A table of density of states near the Fermi level and change in volume per atom for point defects in crystals that contain tungsten

Each row of the table below is one of 9 point defects in crystals that contain tungsten. The columns give the density of states near the Fermi level and change in volume per atom, which we calculated with PBE in SIESTA 5.4.2.

```
crystal  crystal structure                                         defect  DOS within 0.4 eV of the Fermi level (states/eV per atom)  change in volume (%)
WGe                  P2_13                                          25% P                                                      0.605                  -2.2
W2Si3C5               P3m1                                          20% N                                                      0.414                  -2.2
W                      bcc                                       12.5% Mo                                                      0.508                  -0.2
WMo3                  Cmmm                                       16.7% Ta                                                      0.524                   1.6
Ti3WO8                Cmmm                     Ta-doped, cell of 24 atoms                                                      0.513                   1.6
WSi2                I4/mmm  10% Sn, +2% biaxial strain in the (001) plane                                                      0.151                   2.4
WSiC2                 P3m1                                        6.25% P                                                      0.324                   2.8
Ti4WC5                R-3m                                        6.67% P                                                      0.288                   3.1
RuWO4                 Cmmm                                        12.5% P                                                      0.365                  10.2
```

The density of states near the Fermi level and the change in volume per atom tended to move in opposite directions. Crystals whose density of states near the Fermi level was higher mostly had a change in volume per atom that was smaller. The trend breaks for WMo3 with 16.7% Ta and W2Si3C5 with 20% N. Although the density of states near the Fermi level of WMo3 with 16.7% Ta is higher (0.524 states/eV per atom, compared with 0.414 states/eV per atom for W2Si3C5 with 20% N), the change in volume per atom of WMo3 with 16.7% Ta is larger (1.6 %, compared with -2.2 %).